**Films that contain gallium: calculated electron affinity, ionisation energy and minimum direct gap**

This table collects the electron affinity, ionisation energy and minimum direct gap of 9 films that contain gallium. Each value was calculated in SIESTA with PBEsol+D3. The crystal structures used in these calculations had previously been relaxed with PBEsol.

| crystal | crystal structure | film | electron affinity (eV) | ionisation energy (eV) | minimum direct gap (eV) |
|---|---|---|---|---|---|
| AlGa2As2P(11-20) | P3m1 | 5.9 Å | 4.945 | 5.21 | 0.470 |
| AlGaInSb3(100) | Imm2 | 8.9 Å | 3.837 | 4.53 | 0.716 |
| GaSb(11-20) | wurtzite | 6.5 Å | 4.356 | 4.87 | 0.947 |
| Ga2AsP(100) | P-4m2 | 13.7 Å | 4.189 | 4.94 | 1.128 |
| GaN(110) | zinc blende | 11.1 Å | 4.088 | 5.72 | 1.666 |
| GaAlN2(11-20) | P3m1 | 7.9 Å | 3.503 | 5.71 | 2.203 |
| Al4GaP5(11-20) | R3m | 3.9 Å | 3.665 | 5.78 | 2.207 |
| GaBiO3(11-20) | R3c | 5.5 Å | 2.617 | 5.06 | 2.507 |
| LaGaO3(11-20) | R-3c | 8.3 Å | 3.468 | 6.19 | 2.746 |

- Among these crystals, LaGaO3(11-20) has the largest minimum direct gap, at 2.746 eV, and AlGa2As2P(11-20) the smallest, at 0.470 eV.
- The table shows a tendency for the electron affinity to be smaller in crystals whose minimum direct gap is larger.
- One counterexample is Ga2AsP(100), whose minimum direct gap of 1.128 eV is larger than that of AlGaInSb3(100) (0.716 eV). Its electron affinity of 4.189 eV is nevertheless larger than the 3.837 eV found for AlGaInSb3(100).